Table of mean nearest-neighbour distance and density for crystals of space group P4mm

The table lists the mean nearest-neighbour distance and density of 12 crystals of space group P4mm, calculated with PBEsol in VASP. The mean atomic mass needs no calculation beyond the formula.

```
crystal      mean nearest-neighbour distance (Å)  density (g/cm³)  mean atomic mass (u)
MgCdGe2O4                                 2.0323              4.8                 43.25
Y2ScAlN4                                  2.1217              5.1                 38.22
Sc2AlInN4                                 2.1272              5.4                 35.97
CoBiS3                                    2.2988              6.2                 72.82
Cu2PbAsP                                  2.4964              7.2                 88.04
MgV3Cu3Pd                                 2.5701              7.4                 59.27
AlGaNiRu                                  2.5299              8.5                 64.12
In4Ag3Sn                                  3.0206              8.7                112.70
Co2Pd2PtSi5                               2.4876              8.8                 66.62
NiBiO3                                    1.9853              9.4                 63.13
TiAlNiIr                                  2.5502             10.2                 81.44
In3Au3Bi2N2                               2.4023             11.1                138.13
```

The density ranges from 4.8 g/cm³ for MgCdGe2O4 to 11.1 g/cm³ for In3Au3Bi2N2. A higher density tends to go with a higher mean atomic mass. One exception is NiBiO3. Its density is higher than that of Cu2PbAsP, 9.4 g/cm³ against 7.2 g/cm³, but its mean atomic mass is lower, 63.13 u against 88.04 u. Density equals mean atomic mass divided by volume per atom. The atoms of Cu2PbAsP are heavier than those of NiBiO3, but the volume per atom is larger still (20.3 Å³ against 11.2 Å³), so Cu2PbAsP is less dense. Averaged over the 3 crystals that contain nickel, the density is 9.4 g/cm³, against 7.2 g/cm³ for the others.